### Computed density, Poisson's ratio and longitudinal speed of sound across crystals of space group R-3m

Using MACE-MPA-0 in MACE 0.3.16, the density, Poisson's ratio and longitudinal speed of sound were calculated for 6 crystals of space group R-3m, and the results are tabulated below.

```json
[
  {"crystal": "GeSb2Te2Se2", "density (g/cm³)": 6.32, "Poisson's ratio": 0.38, "longitudinal speed of sound (km/s)": 3.083},
  {"crystal": "ScIn3Fe2S8", "density (g/cm³)": 4.18, "Poisson's ratio": 0.34, "longitudinal speed of sound (km/s)": 5.189},
  {"crystal": "Zr3Hf4N7", "density (g/cm³)": 10.81, "Poisson's ratio": 0.29, "longitudinal speed of sound (km/s)": 6.347},
  {"crystal": "Ti2MnB6", "density (g/cm³)": 4.88, "Poisson's ratio": 0.14, "longitudinal speed of sound (km/s)": 10.440},
  {"crystal": "Zr2Hf2SnO10", "density (g/cm³)": 8.12, "Poisson's ratio": 0.33, "longitudinal speed of sound (km/s)": 6.731},
  {"crystal": "Mn2GaCdNi4", "density (g/cm³)": 8.35, "Poisson's ratio": 0.37, "longitudinal speed of sound (km/s)": 4.772}
]
```

As a tendency, a higher longitudinal speed of sound goes with a lower Poisson's ratio. Zr2Hf2SnO10 and Zr3Hf4N7 run against this: Zr2Hf2SnO10 has the higher longitudinal speed of sound (6.731 km/s against 6.347 km/s), yet its Poisson's ratio is higher, 0.33 against 0.29.